Below are shear modulus, mean nearest-neighbour distance, Debye temperature and density of 15 crystals that contain oxygen. All values were calculated with PBEsol in VASP.

| crystal | shear modulus (GPa) | mean nearest-neighbour distance (Å) | elastic Debye temperature (K) | density (g/cm³) |
|---|---|---|---|---|
| Ca4Sb2O (I4/mmm) | 35 | 2.658 | 334 | 4.00 |
| MgCu3O4 (Pm-3m) | 64 | 2.091 | 509 | 6.33 |
| ZnWO4 (P2/c) | 57 | 1.881 | 404 | 7.91 |
| W3SnO8 (Immm) | 91 | 1.998 | 456 | 9.57 |
| Sr6HfO8 (Fm-3m) | 59 | 2.331 | 425 | 5.40 |
| TiSiO4 (I-4m2) | 94 | 1.799 | 762 | 3.85 |
| SiGeSn2O8 (Pmmm) | 105 | 1.906 | 628 | 6.14 |
| MgZn3Ge2O8 (R-3m) | 76 | 1.875 | 560 | 5.68 |
| SiGe6O8 (F-43m) | 23 | 1.831 | 311 | 4.14 |
| TiSi2GeO8 (C2) | 23 | 1.652 | 376 | 2.55 |
| ThTeO (P4/nmm) | 63 | 2.696 | 302 | 9.88 |
| Mg2ZnCdTe2O2 (Pm) | 22 | 2.196 | 249 | 5.43 |
| Ba2LiBrO6 (Fm-3m) | 48 | 2.057 | 404 | 5.92 |
| RbK2TaO8 (I-4) | 15 | 1.849 | 253 | 4.23 |
| NbCuO3 (R-3c) | 43 | 1.964 | 401 | 6.22 |

Shear modulus tends to be higher where Debye temperature is higher. Compare NbCuO3 and ThTeO. NbCuO3 has a higher Debye temperature (401 K vs 302 K), but its shear modulus is lower: 43 GPa vs 63 GPa. Debye temperature averages 519 K over the 4 crystals that contain silicon and 391 K over the remaining ones. The highest Debye temperature belongs to TiSiO4 (762 K), the lowest Debye temperature to Mg2ZnCdTe2O2 (249 K). These calculations do not show whether all of these crystals can be made. Some exist only on paper.